## Crystals of four elements, shear modulus, static permittivity, Debye temperature and electronic permittivity

Below are shear modulus, static permittivity, Debye temperature and electronic permittivity of 9 crystals of four elements, calculated with PBEsol using the unnamed code.

| crystal | structure | shear modulus (GPa) | static relative permittivity | elastic Debye temperature (K) | electronic relative permittivity |
|---|---|---|---|---|---|
| Cs2PtI2Cl2 | Cmmm | 6 | 6.0 | 107 | 3.4 |
| ZnAlGaSe4 | I-4 | 26 | 10.0 | 267 | 7.2 |
| Zn2CdC3N6 | C2/m | 31 | 16.1 | 392 | 4.9 |
| ZrGePb2O6 | Amm2 | 41 | 56.6 | 313 | 6.0 |
| Sc2SiSnO7 | Cm | 50 | 11.7 | 497 | 3.8 |
| MgSc2HfO6 | R3 | 80 | 17.7 | 557 | 4.4 |
| AlGaInN3 | Cc | 90 | 10.9 | 570 | 6.0 |
| Mg4TiSiO8 | F-43m | 93 | 9.1 | 783 | 3.5 |
| Ba2ZrSnO6 | P4/mmm | 97 | 34.8 | 516 | 4.8 |

Where the Debye temperature is higher, the shear modulus is mostly higher as well. AlGaInN3 breaks the pattern relative to Ba2ZrSnO6, with a higher Debye temperature (570 K vs 516 K) but a lower shear modulus (90 GPa vs 97 GPa).